Density and mean nearest-neighbour distance for a set of crystals of three elements

For 15 crystals of three elements, the density and mean nearest-neighbour distance were calculated with PBEsol, using VASP 6.6.1, and the results are collected in the following table. The mean atomic mass is included for reference. It is fixed by the formula and does not come from the calculations.

```
crystal,structure,mean atomic mass (u),density (g/cm³),mean nearest-neighbour distance (Å)
Ag2Au2Pt,P2/m,161,16.399,2.8202
Pt4Si3Ge,R3m,117,12.961,2.4927
Cd2TeSe,Ima2,108,5.748,2.6850
CsRbSe,P4/mmm,99,3.677,3.5071
Ga2In5As7,R3m,88,5.507,2.5616
Zn4CI4,I4/mmm,87,6.642,2.5909
Mg6Bi3As,Cm,85,5.434,2.8138
Lu2Pb2O7,Fd-3m,80,10.066,2.1865
LiIn2Ge,F-43m,77,5.983,3.0318
VWN2,C2/c,66,11.805,2.1014
Na3In3P2,Pmmm,59,3.270,2.8054
ZrNb2N3,Amm2,53,7.971,2.2208
Sc3GaN4,P-6m2,33,4.269,2.0970
Fe2NO5,I4_1/amd,26,4.330,1.6031
Mg3ZnO4,Pm,25,3.542,1.9703
```

On the whole, a higher mean atomic mass is accompanied by a larger mean nearest-neighbour distance, though some exceptions occur. If Pt4Si3Ge is compared with LiIn2Ge, the tendency is seen to be reversed. The mean atomic mass of Pt4Si3Ge (117 u) is higher than that of LiIn2Ge (77 u), whereas its mean nearest-neighbour distance (2.4927 Å) is smaller than that of LiIn2Ge (3.0318 Å). At one end of the range lies CsRbSe, whose mean nearest-neighbour distance of 3.5071 Å is the largest in the table. At the other end lies Fe2NO5, with 1.6031 Å.